Crystals that contain germanium: volume per atom, Young's modulus and Poisson's ratio

Calculated values (PET-MAD-S 1.6, UPET) of the volume per atom, Young's modulus and Poisson's ratio are tabulated for 13 crystals that contain germanium.

```
crystal      structure  volume per atom (Å³)  Young's modulus (GPa)  Poisson's ratio
Ga5GePb2          P3m1                 24.91                     42             0.36
Hf2SiGeO8         C2/m                 10.50                    345             0.27
TiWSiGe           Pmm2                 15.13                    169             0.31
Si21Ge2Sn         Cmm2                 22.08                    106             0.27
Si5Ge2C3            C2                 13.85                    255             0.20
MgGeO3             R-3                  9.71                    266             0.26
W3Si4Ge2          C2/m                 13.91                    372             0.17
Cd4GeSn3As8         C2                 27.59                     62             0.31
Mo2SiGe3          Amm2                 14.56                    352             0.15
RuGe             P2_13                 14.44                    174             0.31
Zn2GeSnN4           Pc                 12.40                    215             0.28
Hg2GeSnBi3P         P1                 32.76                     31             0.34
Si3GeC2         Cmc2_1                 12.95                    277             0.20
```

Poisson's ratio: maximum for Ga5GePb2 (0.36), minimum for Mo2SiGe3 (0.15). Crystals with a higher Young's modulus mostly have a lower Poisson's ratio.

An exception is Hf2SiGeO8: its Young's modulus is higher than that of Si5Ge2C3 (345 GPa against 255 GPa), yet its Poisson's ratio is higher (0.27 against 0.20). Split by whether they contain silicon, the crystals give mean Poisson's ratios of 0.22 (7 crystals) and 0.31 (the rest).